**A table of maximum atomic spin moment, maximum zone-centre phonon frequency without LO shift and degree of spin polarisation near the Fermi level for crystals of space group Pm-3m**

The table lists the maximum atomic spin moment, maximum zone-centre phonon frequency without LO shift and degree of spin polarisation near the Fermi level of 7 crystals of space group Pm-3m, which I calculated with PBEsol in VASP 6.6.1.

| crystal | max. spin moment of an atom (μB) | max. phonon at Γ, no LO shift (cm⁻¹) | degree of spin polarisation (%) |
|---|---|---|---|
| ErRh3C | 2.671 | 384 | 65 |
| CeB6 | 0.487 | 1343 | 56 |
| HfCr3N4 | 2.557 | 628 | 45 |
| HfCo3C | 0.252 | 634 | 42 |
| TiCo3C | 0.201 | 690 | 33 |
| GaCo3N | 0.797 | 622 | 21 |
| GaFe3N | 1.581 | 600 | 13 |

- At the top of the range in maximum zone-centre phonon frequency without LO shift is CeB6 with 1343 cm⁻¹, at the bottom ErRh3C with 384 cm⁻¹.
- As a tendency, the crystals whose maximum atomic spin moment is larger have a lower maximum zone-centre phonon frequency without LO shift.
- CeB6 and HfCo3C go against this. CeB6 has the larger maximum atomic spin moment of the two (0.487 μB against 0.252 μB), but its maximum zone-centre phonon frequency without LO shift of 1343 cm⁻¹ is higher than the 634 cm⁻¹ of HfCo3C.